On the distance to the site's neighbours and change in volume per atom of carbon-doped crystals

For 12 carbon-doped crystals, the table gives the distance to the site's neighbours and change in volume per atom as calculated with PET-OMAD-S in UPET 0.3.1.

```
crystal  crystal structure                     defect  mean distance to neighbours (Å)  change in volume (%)
Zr2HfN3              P-3m1  C-doped, cell of 24 atoms                            2.260                   0.6
TaWMoN3               P3m1  C-doped, cell of 24 atoms                            2.173                   0.1
TaWN2                 Pmm2  C-doped, cell of 24 atoms                            2.202                   0.3
V5SiB2              I4/mcm  C-doped, cell of 32 atoms                            1.890                  -0.7
LuH2              fluorite  C-doped, cell of 24 atoms                            2.147                   1.8
NbMoN2            P6_3/mmc  C-doped, cell of 32 atoms                            2.184                   0.3
GaAlP2                P3m1  C-doped, cell of 36 atoms                            2.030                  -2.5
Zr2AlN            P6_3/mmc  C-doped, cell of 32 atoms                            2.257                   0.6
Si2GeSn                R3m  C-doped, cell of 28 atoms                            2.141                  -4.2
TaNbN2                Pmm2  C-doped, cell of 32 atoms                            2.217                   0.3
Ge                     R-3  C-doped, cell of 32 atoms                            2.072                  -3.3
CrMo3N4              P-6m2  C-doped, cell of 32 atoms                            2.143                   0.2
```

In most cases, where the change in volume per atom is larger, the distance to the site's neighbours is larger too. The tendency does not hold for C-doped LuH2 and C-doped TaNbN2. Although C-doped LuH2 has a larger change in volume per atom (1.8 %, compared with 0.3 %), its distance to the site's neighbours is smaller: 2.147 Å against 2.217 Å.

The comparison of C-doped V5SiB2 with C-doped Si2GeSn gives one more exception. The change in volume per atom is larger for C-doped V5SiB2 (-0.7 %) than for C-doped Si2GeSn (-4.2 %), whereas C-doped V5SiB2's distance to the site's neighbours of 1.890 Å is smaller than the 2.141 Å found for C-doped Si2GeSn. Of the crystals in the table, C-doped Zr2HfN3 has the largest distance to the site's neighbours, 2.260 Å, and C-doped V5SiB2 the smallest distance to the site's neighbours, 1.890 Å.